### Calculated elastic constant C13 and estimated Vickers hardness of crystals of space group P-4m2

The table below lists the elastic constant C13 and estimated Vickers hardness of 9 crystals of space group P-4m2, calculated with PET-OMat-S in UPET.

| crystal | C13 (GPa) | estimated Vickers hardness (GPa) |
|---|---|---|
| SnC3 | 158.48 | 14.88 |
| InAlN2 | 121.79 | 12.14 |
| Al2Ga3InP6 | 53.79 | 6.79 |
| AlInP2 | 54.11 | 5.67 |
| GaInP2 | 49.47 | 5.62 |
| AlInAs2 | 42.90 | 4.72 |
| In2SbP | 34.90 | 3.61 |
| In6Sb5N | 33.56 | 2.80 |
| In6Sb5As | 31.65 | 2.74 |

The elastic constant C13 and the estimated Vickers hardness tend to increase together: crystals with a higher elastic constant C13 mostly show a higher estimated Vickers hardness. AlInP2 departs from this tendency: its elastic constant C13 is higher than that of Al2Ga3InP6 (54.11 GPa against 53.79 GPa), yet its estimated Vickers hardness is lower (5.67 GPa against 6.79 GPa). The highest elastic constant C13 in the table belongs to SnC3, at 158.48 GPa, while the lowest is that of In6Sb5As, at 31.65 GPa. Separating the 3 crystals that contain antimony from the remainder gives mean values of the elastic constant C13 of 33.37 GPa and 80.09 GPa, respectively.